Films with (11-20) faces: electron affinity and minimum direct gap

Below are 10 films with (11-20) faces. For each, the electron affinity and minimum direct gap are given. The values come from HSE06@PBE calculations in GPAW. The geometries come from an earlier relaxation with PBEsol.

| crystal | crystal structure | film | electron affinity (eV) | minimum direct gap (eV) |
|---|---|---|---|---|
| Ga3AsP2(11-20) | P3m1 | 5.8 Å | 4.7 | 1.3 |
| CdSe(11-20) | wurtzite | 10.8 Å | 4.1 | 2.2 |
| ZnCdSeS(11-20) | R3m | 12.0 Å | 3.9 | 2.4 |
| Al2Ga4BiSbP4(11-20) | – | 8 Å, Bi at the surface | 3.7 | 1.8 |
| ZnHgS2(11-20) | P3m1 | 3.9 Å | 3.6 | 3.2 |
| ZnSe(11-20) | wurtzite | 8.0 Å | 3.3 | 3.2 |
| SiGe(11-20) | P3m1 | 3.9 Å, H-capped | 2.6 | 2.8 |
| Na4HgP2(11-20) | R-3m | 5.0 Å | 2.0 | 1.6 |
| CsKBr2(11-20) | P-3m1 | 4.7 Å | 1.6 | 5.4 |
| KNaF2(11-20) | R-3m | 5.2 Å | 1.0 | 6.5 |

There is a negative tendency. Where the minimum direct gap is larger, the electron affinity is mostly smaller. An exception: ZnCdSeS(11-20) has a larger minimum direct gap than Na4HgP2(11-20) (2.4 eV against 1.6 eV). Its electron affinity is larger all the same (3.9 eV against 2.0 eV). The electron affinity ranges from 1.0 eV for KNaF2(11-20) to 4.7 eV for Ga3AsP2(11-20).